For 13 crystals that contain nitrogen, we calculated the formation energy, volume per atom and density using PBE as implemented in VASP, and the results are collected here. The mean atomic mass is set by the formula, not by the calculations.

| crystal | formation energy (eV/atom) | mean atomic mass (u) | volume per atom (Å³) | density (g/cm³) |
|---|---|---|---|---|
| Si2CN4 (Aea2) | −0.687 | 17.74 | 13.5 | 2.18 |
| Al4SbAs2N (Pm) | −0.374 | 49.19 | 20.7 | 3.94 |
| AlGaBN3 (C222_1) | −0.838 | 24.92 | 9.2 | 4.51 |
| ZnSiN2 (P-6m2) | 0.074 | 30.37 | 10.4 | 4.87 |
| TiVCN (P4/mmm) | −0.986 | 31.21 | 9.4 | 5.51 |
| Mg2Ni3N (R-3m) | 0.133 | 39.78 | 11.9 | 5.56 |
| EuSnAsN (P3m1) | −0.001 | 89.90 | 22.9 | 6.53 |
| Zr3InN4 (Pm-3m) | −1.125 | 55.57 | 12.5 | 7.37 |
| ZrNb5N6 (C2/m) | −1.141 | 53.32 | 11.0 | 8.03 |
| Zr2HfTiN4 (Imma) | −1.726 | 58.10 | 11.5 | 8.40 |
| RuMo5N6 (P-3m1) | −0.238 | 55.41 | 10.0 | 9.16 |
| HfMo2N3 (Cm) | −0.774 | 68.74 | 10.7 | 10.65 |
| TaW4CN4 (P-6m2) | −0.345 | 98.43 | 10.5 | 15.55 |

The formation energy does not follow the density in any obvious way here. Mg2Ni3N shows the highest formation energy in the table, at 0.133 eV/atom, while Zr2HfTiN4 shows the lowest, at −1.726 eV/atom. For the 3 crystals that contain zirconium, the formation energy averages −1.331 eV/atom. The other crystals average −0.404 eV/atom. As is usual for PBE, volumes are slightly larger than measured and densities slightly lower.